**Calculated maximum atomic spin moment and maximum gap near the Fermi level of scandium vacancies**

We list below the maximum atomic spin moment and maximum gap near the Fermi level of 6 scandium vacancies. None of these numbers is measured: all come from r2SCAN calculations run in the unnamed plane-wave code. The crystal structures used here had been relaxed beforehand with PBE.

\begin{tabular}{lrrrr}
\hline
crystal & crystal structure & defect & max. spin moment of an atom (μB) & max. gap near the Fermi level (eV) \\
\hline
Sc2P3H3O9 & P6\_3/m & Sc vacancy, cell of 33 atoms & 0.449 & 4.5 \\
Sc2ZnGeO6 & R3 & Sc vacancy (site 2 of 2), cell of 39 atoms & 0.627 & 2.5 \\
ScAgO2 & P6\_3/mmc & Sc vacancy, cell of 31 atoms & 0.358 & 2.1 \\
Sc2O3 & C2/m & Sc vacancy (site 1 of 3), cell of 29 atoms & 0.727 & 3.0 \\
ScIn2N3 & Cmc2\_1 & Sc vacancy, cell of 23 atoms & 0.629 & 0.3 \\
LaSc2GaO6 & R3 & Sc vacancy (site 2 of 2), cell of 39 atoms & 0.372 & 4.4 \\
\hline
\end{tabular}

Of all the crystals in the table, the Sc vacancy in Sc2P3H3O9 has the largest maximum gap near the Fermi level, 4.5 eV, and the Sc vacancy in ScIn2N3 the smallest, 0.3 eV. In this table, the maximum atomic spin moment and the maximum gap near the Fermi level show no clear relation to each other. With maximum atomic spin moments of 0.627 μB and 0.629 μB, the Sc vacancy in Sc2ZnGeO6 and the Sc vacancy in ScIn2N3 are almost alike in this respect, yet the maximum gap near the Fermi level is 2.5 eV for the one and 0.3 eV for the other.